## Values of mean nearest-neighbour distance, c-axis lattice thermal conductivity at 300 K and density across crystals of four elements

For this entry we calculated the mean nearest-neighbour distance, c-axis lattice thermal conductivity at 300 K and density of 14 crystals of four elements, using PET-OMat-S as implemented in UPET. Unlike the other columns, the mean atomic mass is simply worked out from the formula.

```
crystal             mean atomic mass (u)  mean nearest-neighbour distance (Å)  c-axis lattice thermal conductivity at 300 K (W/(m K))  density (g/cm³)
Al3GaAs2P2 (P-4m2)                  45.3                                 2.42                                                    33.6              3.4
LiGeBO4 (I-4)                       22.1                                 1.60                                                    17.9              3.5
BaMg2AsP (P3m1)                     58.4                                 2.79                                                     3.3              3.7
Al2GaBN4 (I-4)                      23.8                                 1.74                                                    48.9              4.1
Al3GaAs2N2 (P-4m2)                  41.1                                 2.16                                                    12.3              4.2
AlGa2SbAs2 (I-4m2)                  73.0                                 2.53                                                    15.7              4.7
ZnCdSeS (P3m1)                      72.2                                 2.44                                                     8.7              4.8
In4SbAs2P (R3m)                     95.2                                 2.67                                                     5.8              5.2
Ga2BSbAs2 (P3m1)                    70.3                                 2.32                                                    22.8              5.3
ZnAlInO4 (R3m)                      38.7                                 1.97                                                     9.1              5.5
ScGaIn2O6 (P-6m2)                   44.0                                 2.06                                                     8.2              5.8
AlInCdO4 (R3m)                      45.5                                 2.02                                                     3.2              5.9
Ba2ZrTiO6 (P4mm)                    51.0                                 2.20                                                     4.3              5.9
YBi2IO4 (P4/mmm)                    87.2                                 2.46                                                     1.0              7.7
```

The highest c-axis lattice thermal conductivity at 300 K belongs to Al2GaBN4, with 48.9 W/(m K), and the lowest c-axis lattice thermal conductivity at 300 K to YBi2IO4, with 1.0 W/(m K). If you sort by density, you will see the c-axis lattice thermal conductivity at 300 K fall as the density rises for most of the crystals, though not for every one. For Ga2BSbAs2 and BaMg2AsP the rule breaks down. The density is 5.3 g/cm³ for Ga2BSbAs2 and 3.7 g/cm³ for BaMg2AsP, while the c-axis lattice thermal conductivity at 300 K is 22.8 W/(m K) for Ga2BSbAs2 and 3.3 W/(m K) for BaMg2AsP, so the c-axis lattice thermal conductivity at 300 K of Ga2BSbAs2 is higher. Split the table in two: the 3 crystals that contain boron average 29.9 W/(m K) in c-axis lattice thermal conductivity at 300 K, and the rest average 9.6 W/(m K).